Density and mean nearest-neighbour distance in crystals that contain lanthanum

This table covers 10 crystals that contain lanthanum. Its columns give the density and mean nearest-neighbour distance. The numbers come from PBEsol calculations run in the unnamed code. One column is different from the others. The mean atomic mass comes from the formula, not from the calculations.

| crystal | density (g/cm³) | mean atomic mass (u) | mean nearest-neighbour distance (Å) |
|---|---|---|---|
| La2Pd2Bi (P4/mbm) | 9.486 | 139.93 | 2.91 |
| La6MgIn (P4/mmm) | 6.486 | 121.57 | 3.51 |
| LiLaGa3In3 (P-4m2) | 6.763 | 87.43 | 3.05 |
| LaAl2Sb2 (P-3m1) | 5.549 | 87.28 | 2.85 |
| LaBiO4 (C2/c) | 7.780 | 68.65 | 2.13 |
| LaAl2As2 (P-3m1) | 5.163 | 68.54 | 2.62 |
| La2C2SO (Cm) | 4.763 | 58.32 | 2.11 |
| La2AlInO6 (R-3) | 6.946 | 51.56 | 2.03 |
| La2AlNiO6 (P4/mmm) | 7.073 | 45.95 | 2.04 |
| LaVO4 (I4_1/a) | 5.329 | 42.31 | 1.85 |

Let us start with the mean nearest-neighbour distance. La6MgIn has the largest mean nearest-neighbour distance in the table, at 3.51 Å. LaVO4 has the smallest, at 1.85 Å. A pattern appears when we sort by mean nearest-neighbour distance. As the mean nearest-neighbour distance becomes larger, the mean atomic mass mostly becomes higher. Some crystals may break the pattern. Be careful with this trend. For La6MgIn, the mean nearest-neighbour distance is 3.51 Å and the mean atomic mass is 121.57 u. For La2Pd2Bi, the mean nearest-neighbour distance is 2.91 Å and the mean atomic mass is 139.93 u. Here the larger mean nearest-neighbour distance comes with a mean atomic mass that is lower.

Keep one limit in mind. These calculations do not show whether all of these crystals can be made. Some are known only on paper.